### Calculated surface energy and ionisation energy for films with (110) faces that contain selenium

For this table I ran Quantum ESPRESSO with PBEsol on 9 films with (110) faces that contain selenium and took their surface energy and ionisation energy from the output.

```
crystal       crystal structure    film  surface energy (J/m²)  ionisation energy (eV)
CaSe(110)             rock salt  10.5 Å                   0.89                   4.272
ZnSe2(110)                 Pa-3   6.6 Å                   0.49                   5.054
PbSe(110)             rock salt  17.4 Å                   0.43                   4.621
GaCuSe2(110)              I-42d   3.9 Å                   0.37                   5.588
ZnSe(110)           zinc blende   4.0 Å                   0.34                   5.786
In2Se3(110)                Imm2   3.9 Å                   0.34                   5.696
Pb2SeS(110)              P4/mmm   9.0 Å                   0.31                   4.365
Pb3SeS2(110)             I4/mmm   9.0 Å                   0.30                   4.420
Na2Se3(110)              Cmc2_1  11.6 Å                   0.22                   4.747
```

Ionisation energy and surface energy don't seem to be connected here in any obvious way. The 3 crystals that contain lead have a mean ionisation energy of 4.469 eV. For the others it is 5.191 eV.